**Computed density, mean nearest-neighbour distance and minimum direct gap for crystals that contain lanthanum**

The table below gives the density, mean nearest-neighbour distance and minimum direct gap of 7 crystals that contain lanthanum. All values were obtained from r2SCAN+D3(BJ) calculations carried out in the unnamed code.

```
crystal,density (g/cm³),mean nearest-neighbour distance (Å),minimum direct gap (eV)
NaSr2LaTi4O12 (P-42m),5.144,2.0706,2.303
LaYI2O2 (Imma),5.645,2.6466,4.100
LaYAl2O6 (I-42m),6.026,1.9932,4.185
LaBiS2O (P4/nmm),6.265,2.5157,1.117
Ba2LaSbO6 (Fm-3m),6.498,2.2350,4.959
La2MgHfO6 (R-3),7.402,2.1256,5.016
LaHf2CuO6 (P4/mmm),8.115,2.1878,1.634
```

Values of the density range from 5.144 g/cm³ for NaSr2LaTi4O12 to 8.115 g/cm³ for LaHf2CuO6. Within this set, the density does not vary with the minimum direct gap in any systematic way.